The table below lists the distance to the site's neighbours and maximum gap near the Fermi level of 8 point defects in crystals that contain selenium, which we calculate with r2SCAN in GPAW.

| crystal | crystal structure | defect | mean distance to neighbours (Å) | max. gap near the Fermi level (eV) |
|---|---|---|---|---|
| ZnCdSeS | P3m1 | 25% In | 2.64 | 0.4 |
| MgHgTeSe | P3m1 | 25% Al | 2.61 | 0.3 |
| SnSe2O6 | Pa-3 | Ge-doped, cell of 36 atoms | 1.89 | 3.8 |
| Ga2TeSe | – | 5.56% Cd, sheet | 2.75 | 1.6 |
| ZrSe2 | P2_1/c | 25% Ta | 2.67 | 0.5 |
| Zn8Se3S5 | P3m1 | 12.5% Cu | 2.35 | 1.3 |
| GaSe | – | I-doped, sheet, cell of 36 atoms | 2.81 | 2.2 |
| Zn4Cd4Te5Se3 | Pm | 25% Ga | 2.76 | 0.3 |

The distance to the site's neighbours ranges from 1.89 Å for Ge-doped SnSe2O6 to 2.81 Å for I-doped GaSe. We find no clear link between distance to the site's neighbours and maximum gap near the Fermi level in these data.